We report here the maximum shift of a host atom, maximum gap near the Fermi level and outward shift of the neighbours of 13 point defects in crystals that contain oxygen, as calculated at the r2SCAN+D3(BJ) level in VASP.

| crystal | crystal structure | defect | max. shift of a host atom (Å) | max. gap near the Fermi level (eV) | mean outward shift of neighbours (Å) |
|---|---|---|---|---|---|
| ZnCdH4O4 | P2/m | O vacancy (3-fold site), cell of 29 atoms | 1.00 | 3.35 | −0.904 |
| Hg2SO4 | P2/c | S vacancy, cell of 27 atoms | 1.44 | 1.21 | −0.630 |
| AgNO2 | Imm2 | N vacancy, cell of 31 atoms | 0.92 | 0.57 | −0.579 |
| BiC2O3 | C2/m | O vacancy (1-fold site), cell of 35 atoms | 0.59 | 1.86 | −0.269 |
| BiClO | P4/nmm | O vacancy, cell of 23 atoms | 0.29 | 2.08 | −0.025 |
| CdH2O2 | P-3m1 | H vacancy, cell of 29 atoms | 0.20 | 1.37 | −0.022 |
| MgSnO2 | Pm | Mg-on-Sn antisite (site 1 of 3), cell of 24 atoms | 0.34 | 1.68 | 0.031 |
| MgSn3O4 | I4mm | Mg-on-Sn antisite (site 2 of 2), cell of 32 atoms | 0.15 | 1.69 | 0.067 |
| As3H5O10 | P-1 | H vacancy (site 1 of 3), cell of 35 atoms | 0.31 | 2.99 | 0.075 |
| ZrO2 | CdI2 type | Zr vacancy, cell of 26 atoms | 1.00 | 3.29 | 0.397 |
| BaP2H4O4 | Ccce | Ba vacancy, cell of 43 atoms | 0.55 | 5.35 | 0.428 |
| HgO | P3_121 | Hg vacancy, cell of 23 atoms | 0.80 | 0.74 | 0.539 |
| Al2CdSnO6 | P-3m1 | O vacancy (next to 1 Al), cell of 29 atoms | 0.69 | 0.75 | 0.635 |

Values of the outward shift of the neighbours range from −0.904 Å for the O vacancy in ZnCdH4O4 to 0.635 Å for the O vacancy in Al2CdSnO6. The data show no consistent trend linking the maximum shift of a host atom to the outward shift of the neighbours.